The following table gives density of states near the Fermi level, mean nearest-neighbour distance and formation energy for 10 crystals of space group P2/m. The values were obtained from rev-vdW-DF2 calculations performed with VASP. The mean atomic mass column follows from the formulas and is not an outcome of the calculations.

| crystal | DOS within 0.2 eV of the Fermi level (states/eV per atom) | mean nearest-neighbour distance (Å) | mean atomic mass (u) | formation energy (eV/atom) |
|---|---|---|---|---|
| HfNbTe4 | 0.59 | 2.83 | 130.30 | -0.598 |
| ZrMoSe4 | 0.62 | 2.60 | 83.84 | -0.841 |
| ZrMoS4 | 0.61 | 2.47 | 52.57 | -1.153 |
| ZrWTe4 | 0.66 | 2.79 | 130.91 | -0.343 |
| ZrMoTe4 | 0.71 | 2.80 | 116.26 | -0.448 |
| FeSbTe4 | 0.58 | 2.65 | 114.67 | -0.067 |
| PtSnSe4 | 0.09 | 2.58 | 104.95 | -0.378 |
| NbFeTe4 | 0.55 | 2.65 | 109.86 | -0.189 |
| TaReSe4 | 0.33 | 2.56 | 113.84 | -0.452 |
| CoAgTe4 | 0.57 | 2.60 | 112.87 | -0.098 |

The table shows a tendency for mean atomic mass and mean nearest-neighbour distance to increase together: where the mean atomic mass is higher, the mean nearest-neighbour distance is mostly larger. TaReSe4 and ZrMoSe4 run against this tendency. The mean atomic mass of TaReSe4 is higher (113.84 u against 83.84 u), yet its mean nearest-neighbour distance is smaller (2.56 Å against 2.60 Å).

The group series ZrMoS4 2.47 Å, ZrMoSe4 2.60 Å, ZrMoTe4 2.80 Å shows a steady increase in mean nearest-neighbour distance from each member to the next. In terms of mean nearest-neighbour distance, HfNbTe4 (2.83 Å) and ZrMoS4 (2.47 Å) mark the two ends of the range.